Calculated minimum direct gaps of crystals that contain magnesium

The following table contains calculated values of the minimum direct gaps for 10 crystals that contain magnesium. The calculations were performed in VASP 6.6.1 with B3LYP. The calculations were performed on structures that had been relaxed beforehand with PBEsol. The values of mean atomic mass were taken from the formulas and are not outputs of the calculations.

```json
[
  {"crystal": "MgZn4CdO6", "structure": "P3m1", "mean atomic mass (u)": 41.2, "minimum direct gap (eV)": 2.121},
  {"crystal": "Mg2CdN2", "structure": "P-3m1", "mean atomic mass (u)": 37.8, "minimum direct gap (eV)": 2.333},
  {"crystal": "SrMg2As2", "structure": "P-3m1", "mean atomic mass (u)": 57.2, "minimum direct gap (eV)": 2.921},
  {"crystal": "Mg2Si", "structure": "antifluorite", "mean atomic mass (u)": 25.6, "minimum direct gap (eV)": 3.085},
  {"crystal": "MgSiN2", "structure": "P3m1", "mean atomic mass (u)": 20.1, "minimum direct gap (eV)": 3.278},
  {"crystal": "Mg2ZnS3", "structure": "P-3m1", "mean atomic mass (u)": 35.0, "minimum direct gap (eV)": 3.629},
  {"crystal": "LiMgN", "structure": "half-Heusler", "mean atomic mass (u)": 15.1, "minimum direct gap (eV)": 4.248},
  {"crystal": "MgV2O6", "structure": "C2/m", "mean atomic mass (u)": 24.7, "minimum direct gap (eV)": 4.497},
  {"crystal": "MgH2", "structure": "rutile", "mean atomic mass (u)": 8.8, "minimum direct gap (eV)": 6.475},
  {"crystal": "MgF2", "structure": "rutile", "mean atomic mass (u)": 20.8, "minimum direct gap (eV)": 9.585}
]
```

The minimum direct gap ranges from 2.121 eV for MgZn4CdO6 to 9.585 eV for MgF2. The data indicate that mean atomic mass and minimum direct gap tend to move in opposite directions. A higher mean atomic mass is mostly accompanied by a smaller minimum direct gap. This does not hold for MgV2O6 and MgSiN2. The mean atomic mass is 24.7 u for MgV2O6 and 20.1 u for MgSiN2, whereas the minimum direct gap is 4.497 eV for MgV2O6 and 3.278 eV for MgSiN2, so that the minimum direct gap of MgV2O6 is larger.